## Table of formation energy, volume per atom and density of states near the Fermi level for a set of crystals that contain niobium

This report covers 15 crystals that contain niobium. Their formation energy, volume per atom and density of states near the Fermi level were obtained from PBEsol calculations carried out in ABINIT and are given in the following table. The mean atomic mass listed in the table is not a result of the calculations but follows directly from the chemical formula.

<table>
<tr><th>crystal</th><th>mean atomic mass (u)</th><th>formation energy (eV/atom)</th><th>volume per atom (Å³)</th><th>DOS within 0.2 eV of the Fermi level (states/eV per atom)</th></tr>
<tr><td>Nb6AlSb (Pm-3)</td><td>88.3</td><td>-0.25</td><td>17.520</td><td>1.347</td></tr>
<tr><td>NbCo6W (P-6m2)</td><td>78.8</td><td>-0.18</td><td>11.316</td><td>0.962</td></tr>
<tr><td>NbAg (CsCl type)</td><td>100.4</td><td>0.52</td><td>17.397</td><td>0.845</td></tr>
<tr><td>Nb5Mo3 (P4/mmm)</td><td>94.0</td><td>-0.11</td><td>16.602</td><td>0.780</td></tr>
<tr><td>TaNbMo2 (Cmm2)</td><td>116.4</td><td>-0.07</td><td>16.391</td><td>0.643</td></tr>
<tr><td>NbSiC2 (R3m)</td><td>36.3</td><td>0.13</td><td>12.138</td><td>0.463</td></tr>
<tr><td>Nb4CN3 (P4/mmm)</td><td>53.2</td><td>-1.07</td><td>10.650</td><td>0.444</td></tr>
<tr><td>NbAlSiC (P-3m1)</td><td>40.0</td><td>-0.05</td><td>13.425</td><td>0.423</td></tr>
<tr><td>Ti3NbN4 (Cmmm)</td><td>36.6</td><td>-1.79</td><td>9.618</td><td>0.419</td></tr>
<tr><td>NbZn2 (cubic Laves)</td><td>74.6</td><td>-0.19</td><td>14.432</td><td>0.387</td></tr>
<tr><td>Zr2TaNbN4 (P-6m2)</td><td>64.0</td><td>-1.62</td><td>11.043</td><td>0.384</td></tr>
<tr><td>Nb2AsC (P6_3/mmc)</td><td>68.2</td><td>-0.75</td><td>14.044</td><td>0.360</td></tr>
<tr><td>BaSrZrNbO6 (F-43m)</td><td>50.5</td><td>-3.13</td><td>13.790</td><td>0.204</td></tr>
<tr><td>TaNb3N4 (P-6m2)</td><td>64.5</td><td>-1.34</td><td>10.443</td><td>0.193</td></tr>
<tr><td>NbAlC2 (P-6m2)</td><td>36.0</td><td>0.09</td><td>10.613</td><td>0.119</td></tr>
</table>

Crystals with a larger volume per atom tend to have a higher mean atomic mass as well, although the relation is not strict. This does not hold for NbSiC2 and TaNb3N4. The volume per atom is 12.138 Å³ for NbSiC2 and 10.443 Å³ for TaNb3N4, while the mean atomic mass is 36.3 u and 64.5 u, so the mean atomic mass of NbSiC2 is lower.

The present calculations do not address whether all of these crystals can be made. Certain of them exist only on paper.